## Crystals of three elements: densities of states near the Fermi level

This table holds densities of states near the Fermi level of 20 crystals of three elements. None of it is measured. I calculated everything with LDA in Elk. Structural relaxation was done separately, with PBEsol. I took the mean atomic mass from the formula, not from the calculations.

\begin{tabular}{lrrr}
\hline
crystal & structure & mean atomic mass (u) & DOS within 0.2 eV of the Fermi level (states/eV per atom) \\
\hline
VMoN2 & P-3m1 & 43.73 & 0.464 \\
Ta2NbC3 & I4/mmm & 81.81 & 0.284 \\
GaFe2Au & Heusler & 94.60 & 1.006 \\
LiAg2Sb & Heusler & 86.11 & 0.128 \\
TaVP2 & Pmm2 & 73.46 & 0.251 \\
Zr6NiTe2 & P-62m & 95.69 & 0.610 \\
Ti3AlN4 & P3m1 & 28.33 & 0.615 \\
NbInS2 & P-6m2 & 67.96 & 0.311 \\
MoSiGe & I4mm & 65.55 & 0.135 \\
NbSiAs & P4/nmm & 65.30 & 0.201 \\
YSc2N3 & P-3m1 & 36.81 & 0.029 \\
CrCS & Pmn2\_1 & 32.02 & 0.640 \\
Cr3GaB4 & Pmmm & 33.62 & 0.570 \\
Hf2TiN3 & P-3m1 & 74.48 & 0.335 \\
TiNbO4 & I-4m2 & 34.13 & 0.688 \\
NbWMo2 & Heusler & 117.16 & 0.483 \\
Ni2PdSn & Heusler & 85.63 & 0.586 \\
Mg4GaRe & F-43m & 58.86 & 0.949 \\
Hf2TiC3 & P-3m1 & 73.48 & 0.148 \\
Sc3SnC & Pm-3m & 53.12 & 0.489 \\
\hline
\end{tabular}

The density of states near the Fermi level ranges from 0.029 states/eV per atom for YSc2N3 to 1.006 states/eV per atom for GaFe2Au. There is no obvious link between the density of states near the Fermi level and the mean atomic mass in these data. Compare Zr6NiTe2 and Ti3AlN4: density of states near the Fermi level 0.610 states/eV per atom and 0.615 states/eV per atom, nearly equal. Mean atomic mass 95.69 u and 28.33 u, clearly apart. Averaged over the 3 crystals that contain gallium, the density of states near the Fermi level is 0.842 states/eV per atom. For the others it is 0.376 states/eV per atom.